The table below lists the minimum optical phonon frequency and volume per atom of 9 crystals of space group P-6m2, which I calculated with PBE in Quantum ESPRESSO.

| crystal | min. optical phonon at Γ (cm⁻¹) | volume per atom (Å³) |
|---|---|---|
| MgZnNF | 133.6 | 12.3 |
| MgSc2C2 | 104.3 | 15.7 |
| RbCa4AsO3 | −30.8 | 25.0 |
| CaAlSi | 100.9 | 22.3 |
| Sc3GaN4 | 116.5 | 13.0 |
| TiNbN2 | 210.5 | 10.2 |
| La2ZnP2Te | 35.6 | 33.7 |
| TaVN2 | 217.5 | 9.9 |
| KSrCO3F | 67.7 | 16.6 |

No crystal in the table exceeds La2ZnP2Te in volume per atom (33.7 Å³), and none falls below TaVN2 (9.9 Å³). Sorting the table by minimum optical phonon frequency puts most crystals in roughly the reverse order by volume per atom, so a higher minimum optical phonon frequency usually means a smaller volume per atom. Not every crystal fits. Compared with KSrCO3F, CaAlSi has a higher minimum optical phonon frequency (100.9 cm⁻¹ versus 67.7 cm⁻¹) but a larger volume per atom (22.3 Å³ versus 16.6 Å³). Averaged over the 4 crystals that contain nitrogen, the volume per atom is 11.3 Å³, against 22.7 Å³ for the rest.

A negative value in this phonon table stands for an imaginary frequency. Where one appears, I take it to mean that the structure is not stable as given.